Computed data for crystals that contain chlorine: effective electron mass, mean nearest-neighbour distance and density

The table lists the calculated effective electron mass, mean nearest-neighbour distance and density of 9 crystals that contain chlorine, obtained with r2SCAN in the unnamed plane-wave code.

| crystal | structure | electron mass (mₑ) | mean nearest-neighbour distance (Å) | density (g/cm³) |
|---|---|---|---|---|
| La2SbClF2 | P4mm | 0.25 | 2.732 | 5.89 |
| LiAuCl2 | R-3m | 0.38 | 2.639 | 5.89 |
| Cs2Cd2Br3Cl3 | Pmm2 | 0.23 | 2.885 | 4.40 |
| LiAgCl2 | R-3m | 0.41 | 2.638 | 4.01 |
| LiCuBrCl | P3m1 | 0.34 | 2.384 | 3.59 |
| LiCuCl2 | R-3m | 0.40 | 2.548 | 3.53 |
| Ca4Cl5F3 | Pm | 1.05 | 2.507 | 2.78 |
| Ca2Cl3F | Pmn2_1 | 0.94 | 2.548 | 2.67 |
| K4Na4ICl3O2 | Amm2 | 0.43 | 2.468 | 2.22 |

Crystals with a higher density tend to have a smaller effective electron mass. One exception is Ca4Cl5F3, whose density (2.78 g/cm³) is higher than that of K4Na4ICl3O2 (2.22 g/cm³) while its effective electron mass (1.05 mₑ) is larger than that of K4Na4ICl3O2 (0.43 mₑ).

Going down the group in LiCuCl2 0.40 mₑ, LiAgCl2 0.41 mₑ, LiAuCl2 0.38 mₑ, with only one element replaced, the effective electron mass shows no consistent direction. The mean effective electron mass is 0.75 mₑ for the 3 crystals that contain fluorine and 0.36 mₑ for the others. In the table, the largest effective electron mass belongs to Ca4Cl5F3 (1.05 mₑ) and the smallest effective electron mass to Cs2Cd2Br3Cl3 (0.23 mₑ).